### Table of computed density and volume per atom for crystals of four elements

Below we give the density and volume per atom for 10 crystals of four elements, as calculated with LDA in CP2K. The mean atomic mass does not come from the calculations but follows directly from the formula.

```
crystal        structure  mean atomic mass (u)  density (g/cm³)  volume per atom (Å³)
Sc3GaInN5            R3m                  38.9             5.96                 10.86
LaYMgO4             I4mm                  45.2             6.08                 12.34
AlIn5P2N4             Cm                  59.9             5.86                 16.99
Ga2Ag2SeS3            C2                  66.3             5.18                 21.23
Zn2GaInNi4          Pmmm                  68.8             9.41                 12.13
ZnAlSbSe             R3m                  73.3             4.84                 25.14
Al2In2SbAs3          R3m                  78.8             4.97                 26.32
Al5Ga3In2Sb10         Pm                  89.6             5.09                 29.22
GaInTeSe            Fmmm                  97.8             6.22                 26.09
Pb5Te2Se2S          Imm2                 148.1             8.61                 28.56
```

A larger volume per atom mostly goes with a higher mean atomic mass in this set. One exception is AlIn5P2N4: its volume per atom is larger than that of Zn2GaInNi4 (16.99 Å³ against 12.13 Å³), yet its mean atomic mass is lower (59.9 u against 68.8 u). Averaged over the 3 crystals that contain antimony, the volume per atom is 26.89 Å³. The other crystals give a mean of 18.31 Å³.